### Calculated outward shift of the neighbours and maximum shift of a host atom of point defects in crystals that contain sulfur

For this exercise, the outward shift of the neighbours and maximum shift of a host atom of 10 point defects in crystals that contain sulfur were calculated with Stillinger-Weber, using LAMMPS 22 Jul 2025, and collected in the table below.

```
crystal,crystal structure,defect,mean outward shift of neighbours (Å),max. shift of a host atom (Å)
Cd2HgS3,I-4m2,"Hg vacancy, +1% biaxial strain in the (001) plane, cell of 29 atoms",0.021,0.0
Cd2SeS,P3m1,"Cd vacancy (next to 3 S and 1 Se), cell of 35 atoms",0.036,0.1
Hg2SeS,P-4m2,"Se-on-S antisite, cell of 32 atoms",0.073,0.1
ZnCd2S3,Imm2,"Cd-on-Zn antisite, cell of 30 atoms",0.118,0.1
Zn2Hg2SeS3,P3m1,"Zn-on-Hg antisite (next to 1 S and 3 Se), cell of 32 atoms",-0.122,0.2
Zn3HgS4,P3m1,"Hg-on-Zn antisite (site 1 of 6), cell of 48 atoms",0.147,0.2
Cd6Te2SeS3,P3m1,"Te vacancy (site 1 of 2), cell of 35 atoms",-0.148,0.2
ZnS,wurtzite,"Zn vacancy, −1% biaxial strain in the (0001) plane, cell of 35 atoms",-0.320,0.3
Zn5SeS4,R3m,"Zn vacancy (site 5 of 5), cell of 29 atoms",-0.326,0.3
Zn4CdSe4S,R3m,"Zn vacancy (site 2 of 4), cell of 29 atoms",-0.365,0.4
```

On the whole, the outward shift of the neighbours was smaller where the maximum shift of a host atom was larger. Comparing the Hg-on-Zn antisite in Zn3HgS4 with the Hg vacancy in Cd2HgS3 gave a counterexample. The maximum shift of a host atom of the Hg-on-Zn antisite in Zn3HgS4, 0.2 Å, was larger than that of the Hg vacancy in Cd2HgS3, 0.0 Å, whereas its outward shift of the neighbours, 0.147 Å, was larger than the 0.021 Å found for the Hg vacancy in Cd2HgS3. The largest outward shift of the neighbours in the table belonged to the Hg-on-Zn antisite in Zn3HgS4, at 0.147 Å, while the Zn vacancy in Zn4CdSe4S had the smallest outward shift of the neighbours, at -0.365 Å.